We calculated the band gap, density, Fermi velocity and mean nearest-neighbour distance for 7 crystals that contain iodine and collected the results in the table below. The method was r2SCAN+D3(BJ), and the program was VASP.

| crystal | band gap (eV) | density (g/cm³) | mean Fermi velocity (×10⁵ m/s) | mean nearest-neighbour distance (Å) |
|---|---|---|---|---|
| InAuIN (R3m) | 0.000 | 8.789 | 2.578 | 2.513 |
| HgI (zinc blende) | 0.000 | 5.907 | 3.623 | 3.104 |
| BiI (zinc blende) | 0.000 | 5.393 | 3.661 | 3.226 |
| LaI2 (I4/mmm) | 0.000 | 5.995 | 4.587 | 3.365 |
| BiI (P6_3/mmc) | 0.000 | 6.054 | 4.652 | 3.220 |
| GaAuIN (R3m) | 0.000 | 8.005 | 6.806 | 2.493 |
| AlAuIN (R3m) | 0.000 | 7.385 | 7.301 | 2.447 |

As a rule, a higher density went along with a smaller mean nearest-neighbour distance in this table. The rule was a tendency, and it had exceptions. Not all crystals followed this. Compared with AlAuIN, InAuIN had a higher density, 8.789 g/cm³ against 7.385 g/cm³, and still a larger mean nearest-neighbour distance, 2.513 Å against 2.447 Å.